# Table of calculated substitution energy, distance to the site's neighbours and change in volume per atom for point defects in crystals that contain indium

Listed below are 13 point defects in crystals that contain indium together with their substitution energy, distance to the site's neighbours and change in volume per atom. Each value is the result of an r2SCAN calculation performed in the unnamed plane-wave code.

| crystal | crystal structure | defect | substitution energy (eV) | mean distance to neighbours (Å) | change in volume (%) |
|---|---|---|---|---|---|
| AlGa3In2N6 | P3m1 | C-doped, cell of 48 atoms | 3.46 | 1.990 | 0.4 |
| AlIn3P4 | P-43m | Si-doped, cell of 32 atoms | 2.37 | 2.312 | -0.1 |
| InCu7O4 | C2/m | F-doped, cell of 24 atoms | 0.12 | 2.068 | -1.4 |
| ScInSi2O7 | C2 | Cd-doped, cell of 44 atoms | 3.32 | 2.319 | 0.8 |
| MgGaInO4 | R3m | Sn-doped, cell of 28 atoms | 1.39 | 2.133 | 1.0 |
| BaIn9Ir2 | P6/mmm | Cd-doped, cell of 24 atoms | 0.08 | 3.155 | -0.4 |
| MgIn7 | Fm-3m | Al-doped, cell of 32 atoms | 0.94 | 3.276 | -0.2 |
| YSc4InN6 | Cm | Ti-doped, cell of 24 atoms | 0.99 | 2.197 | -1.6 |
| GaInSe3 | R32 | Zn-doped, cell of 30 atoms | 0.71 | 2.674 | 0.1 |
| YSc2In2N5 | Imm2 | C-doped, cell of 30 atoms | 3.70 | 2.339 | 0.9 |
| InBiO3 | R3c | Tl-doped, cell of 40 atoms | 2.76 | 2.274 | 1.0 |
| AlIn3B2Sb6 | C222 | Si-doped, cell of 24 atoms | 0.60 | 2.092 | -2.5 |
| In6AsP5 | C222 | Zn-doped, cell of 24 atoms | 0.83 | 2.418 | -2.1 |

As a rule, the crystals whose substitution energy is higher are also those whose change in volume per atom is larger. The tendency is not without exceptions. Not every pair follows the trend, however. C-doped AlGa3In2N6 has a higher substitution energy than Sn-doped MgGaInO4, with 3.46 eV compared with 1.39 eV, but its change in volume per atom of 0.4 % is smaller than the 1.0 % of Sn-doped MgGaInO4. Another exception is found for Ti-doped YSc4InN6 and Zn-doped GaInSe3. Although Ti-doped YSc4InN6 has the higher substitution energy, at 0.99 eV against 0.71 eV, its change in volume per atom of -1.6 % is smaller than the 0.1 % obtained for Zn-doped GaInSe3. The 3 crystals that contain nitrogen have a mean substitution energy of 2.72 eV, compared with 1.31 eV for the remaining ones.